Band gap and effective electron mass in a set of crystals that contain rubidium

The table covers 10 crystals that contain rubidium. Its columns give the band gap and effective electron mass, computed with PBE+D3(BJ) in VASP 6.6.1.

| crystal | structure | band gap (eV) | electron mass (mₑ) |
|---|---|---|---|
| Rb4SrSe2F2 | P4/mmm | 1.1 | 0.398 |
| Rb2S | antifluorite | 2.1 | 0.343 |
| Rb2CdICl3 | Immm | 2.4 | 0.481 |
| RbSnBr3 | cubic perovskite | 0.3 | 0.082 |
| Rb2CdI4 | I4/mmm | 1.6 | 0.454 |
| RbLiBr2O8 | R3m | 2.5 | 1.029 |
| RbNaI2O8 | R3m | 2.4 | 0.888 |
| Rb2CdCl4 | I4/mmm | 3.2 | 0.492 |
| CsRbCd2Br6 | Fm-3m | 0.8 | 0.152 |
| Rb3HI2 | P4/mmm | 3.2 | 0.464 |

The effective electron mass ranges from 0.082 mₑ for RbSnBr3 to 1.029 mₑ for RbLiBr2O8. On the whole, a crystal with a larger band gap also has a larger effective electron mass. This is a tendency, not a law. Compare Rb3HI2 and RbNaI2O8. Rb3HI2 has the larger band gap, 3.2 eV against 2.4 eV. But its effective electron mass, 0.464 mₑ, is smaller than the 0.888 mₑ of RbNaI2O8.